Calculated Fermi velocity and net spin moment per atom of crystals that contain palladium

Take 12 crystals that contain palladium. Their Fermi velocity and net spin moment per atom, as listed below, were obtained from revPBE calculations in SIESTA. The atoms were not relaxed in these runs. That step had been done before, with PBEsol. The mean atomic mass needs no calculation of this kind. You can read it off the formula.

```
crystal             mean atomic mass (u)  mean Fermi velocity (×10⁵ m/s)  net moment per atom (μB)
Mn2PdPt (Pmmm)                    102.84                            6.29                     2.204
CoNiPd (P3m1)                      74.68                            3.08                     0.925
MnNiPdGe (F-43m)                   73.17                            5.10                     1.013
VPd3 (I4/mmm)                      92.55                            3.07                     0.178
MnCoNiPd (Pmm2)                    69.75                            3.14                     1.575
Fe2PdPt (Pmmm)                    103.30                            4.56                     1.644
Ni2PdPt (Pmmm)                    104.72                            2.60                     0.543
Co2PdPt (Pmmm)                    104.84                            3.07                     1.128
FePd3 (Cu3Au type)                 93.78                            3.21                     1.073
Fe2CoPd (P4/mmm)                   69.26                            3.62                     1.934
FePd (WC type)                     81.13                            3.50                     1.594
MnPd (CsCl type)                   80.68                            6.49                     2.244
```

MnPd has the largest net spin moment per atom here, 2.244 μB. VPd3 has the smallest, 0.178 μB. Now compare the Fermi velocity with the net spin moment per atom. Crystals whose Fermi velocity is higher mostly have a larger net spin moment per atom too. This is a tendency, not a strict rule. Not every pair follows this. For MnNiPdGe, the Fermi velocity is 5.10 ×10⁵ m/s, above the 3.14 ×10⁵ m/s of MnCoNiPd. But the net spin moment per atom of MnNiPdGe is 1.013 μB, which is smaller than the 1.575 μB of MnCoNiPd. Now split the table. 4 crystals contain manganese. Their mean net spin moment per atom is 1.759 μB. The others average 1.127 μB.